This table holds calculated values of formation energy, maximum zone-centre phonon frequency without LO shift and mean nearest-neighbour distance for 15 crystals of space group P6/mmm. The calculations used PET-OMAD-S and were run in UPET. No calculation was needed for the mean atomic mass, which follows from the formula.

| crystal | formation energy (eV/atom) | mean atomic mass (u) | max. phonon at Γ, no LO shift (cm⁻¹) | mean nearest-neighbour distance (Å) |
|---|---|---|---|---|
| Ga2AuBi3 | 0.0680 | 160.6 | 145.8 | 2.916 |
| BaSrCd10 | -0.2500 | 112.4 | 175.9 | 3.022 |
| CaZn5 | -0.2479 | 61.2 | 232.6 | 2.656 |
| SrGa2Pt3 | -0.8556 | 135.4 | 238.2 | 2.674 |
| LaGa2 | -0.6419 | 92.8 | 239.1 | 2.742 |
| LiPt5 | -0.0734 | 163.7 | 261.6 | 2.689 |
| LaIn3Si2 | 0.0220 | 89.9 | 266.0 | 2.941 |
| CaMg10Cd | 0.0912 | 33.0 | 354.3 | 3.058 |
| CaLi10Cd | 0.0518 | 18.5 | 453.8 | 2.897 |
| YB2 | -0.6294 | 36.8 | 619.5 | 2.156 |
| MgB2 | -0.1394 | 15.3 | 742.6 | 2.009 |
| NbB2 | -0.7843 | 38.2 | 763.6 | 2.002 |
| TaB2 | -0.7194 | 67.5 | 777.3 | 1.996 |
| TiB2 | -1.1283 | 23.2 | 886.1 | 1.949 |
| VB2 | -0.7964 | 24.2 | 931.7 | 1.907 |

No crystal in the table exceeds the formation energy of CaMg10Cd, and none falls below that of TiB2. Crystals with a higher formation energy mostly have a larger mean nearest-neighbour distance as well. Compare MgB2 and LaGa2: the formation energy is -0.1394 eV/atom for MgB2 and -0.6419 eV/atom for LaGa2, while the mean nearest-neighbour distance is 2.009 Å and 2.742 Å. Against the tendency, the mean nearest-neighbour distance of MgB2 is smaller.